Calculations with PET-OMat-S+D3(BJ), run in UPET, supplied the bulk modulus, formation energy, Poisson's ratio and mean nearest-neighbour distance of the 19 crystals that contain indium collected in the table below.

| crystal | structure | bulk modulus (GPa) | formation energy (eV/atom) | Poisson's ratio | mean nearest-neighbour distance (Å) |
|---|---|---|---|---|---|
| Sc6AlInN8 | C2/m | 205.2 | -1.697 | 0.215 | 2.17 |
| Sc6AlInN8 | Pmmm | 204.0 | -1.703 | 0.217 | 2.17 |
| Sc2Al2InN5 | R-3m | 210.3 | -1.308 | 0.217 | 2.15 |
| CsInP2S6 | Imm2 | 12.8 | -0.585 | 0.232 | 2.29 |
| Ga3InS4 | Cm | 33.1 | -0.675 | 0.241 | 2.37 |
| K2AlInTe4 | I-42m | 21.4 | -0.743 | 0.256 | 2.91 |
| Sc2GaIn2N5 | Cm | 184.6 | -0.785 | 0.261 | 2.21 |
| ScAlIn4N6 | Pm | 178.0 | -0.410 | 0.261 | 2.21 |
| Al2Ga2InN5 | Cm | 172.6 | -0.839 | 0.261 | 1.93 |
| Al2In4Se3S3 | Cm | 29.6 | -0.591 | 0.265 | 2.55 |
| GaIn3S4 | P3m1 | 30.0 | -0.610 | 0.277 | 2.49 |
| Al2GaIn3P6 | P3m1 | 73.5 | -0.322 | 0.283 | 2.42 |
| InBiSe3 | P2_1/m | 35.3 | -0.449 | 0.284 | 2.77 |
| AlGa3In4N8 | Pm | 148.0 | -0.381 | 0.285 | 2.00 |
| In3AsP2 | Pmm2 | 60.7 | -0.175 | 0.297 | 2.57 |
| In6Te3Se2S | Cm | 26.5 | -0.380 | 0.300 | 2.72 |
| AlInAg2Cl8 | P-1 | 19.6 | -1.246 | 0.312 | 2.44 |
| InBiS3 | R3m | 40.0 | -0.564 | 0.319 | 2.67 |
| YAlIn2N4 | Ama2 | 134.0 | -0.750 | 0.335 | 2.01 |

Of all the crystals listed, Sc2Al2InN5 has the highest bulk modulus, namely 210.3 GPa, and CsInP2S6 the lowest, namely 12.8 GPa. In most cases, the crystals with the larger mean nearest-neighbour distance turn out to be the ones with the lower bulk modulus. The trend does not always hold. InBiSe3 has a larger mean nearest-neighbour distance than CsInP2S6 (2.77 Å against 2.29 Å), yet its bulk modulus is higher: 35.3 GPa compared with 12.8 GPa. The 8 crystals in the table that contain nitrogen have a mean bulk modulus of 179.6 GPa, compared with 34.8 GPa for the rest.

It is worth keeping in mind that such calculations do not reveal whether every one of these crystals can be synthesised. Some are known only as theoretical structures.